# Band gaps of crystals that contain boron

We used ABINIT with LDA to calculate the band gaps of 9 crystals that contain boron, and the table summarizes what came out. The geometries used here come from earlier relaxations with PBE+D3(BJ). The mean atomic mass listed in the table is taken from the formula rather than from the calculations.

| crystal | structure | band gap (eV) | mean atomic mass (u) |
|---|---|---|---|
| AlBAsN | P-6m2 | 0.00 | 31.7 |
| GaBP2 | R3m | 0.28 | 35.6 |
| GaBAsN | P-6m2 | 0.00 | 42.4 |
| Al2GaB3N6 | Amm2 | 1.91 | 20.0 |
| AlBN2 | P-3m1 | 2.07 | 16.5 |
| AlB3PN3 | P3m1 | 0.00 | 16.6 |
| AlBAs2 | P-6m2 | 0.00 | 46.9 |
| AlB7N8 | Amm2 | 2.10 | 13.4 |
| Al2GaB3N6 | Cm | 1.45 | 20.0 |

The mean band gap is 0.00 eV among the 3 crystals that contain arsenic and 1.30 eV among those that do not. The mean atomic mass tends to run against the band gap, being lower for most crystals whose band gap is larger. GaBP2 and AlB3PN3 run against this tendency. Although the band gap of GaBP2 is larger, 0.28 eV as against 0.00 eV, its mean atomic mass (35.6 u) is higher than that of AlB3PN3 (16.6 u). LDA usually gives band gaps smaller than those measured.